# Calculated band gaps of crystals that contain bismuth

I've put the band gaps of 10 crystals that contain bismuth into the table below. The figures come from LDA calculations run in FLEUR MaX-R8.1. These calculations start from structures relaxed earlier with PBE+D3(BJ). Unlike the other values, the mean atomic mass does not depend on the calculations, only on the formula.

| crystal | band gap (eV) | mean atomic mass (u) |
|---|---|---|
| InBiSe3 (C2/m) | 0.38 | 112.14 |
| GaBiTeSe2 (R3m) | 0.00 | 112.85 |
| Bi2Sb2Te3S3 (R3m) | 0.42 | 114.05 |
| BiSb2Se3 (P3m1) | 0.00 | 114.90 |
| ScBiTe2Se (R3m) | 0.26 | 117.62 |
| MnBi2Te2Se2 (R-3m) | 0.19 | 126.58 |
| Bi2Se3 (C2/c) | 0.48 | 130.97 |
| Bi2Te2S (R3m) | 0.52 | 141.04 |
| Bi4TeSe2 (C2/m) | 0.00 | 160.21 |
| Bi2Se (P-3m1) | 0.00 | 165.64 |

The mean atomic mass does not follow the band gap in any clear way in this set. Band gaps calculated with LDA are usually smaller than measured ones.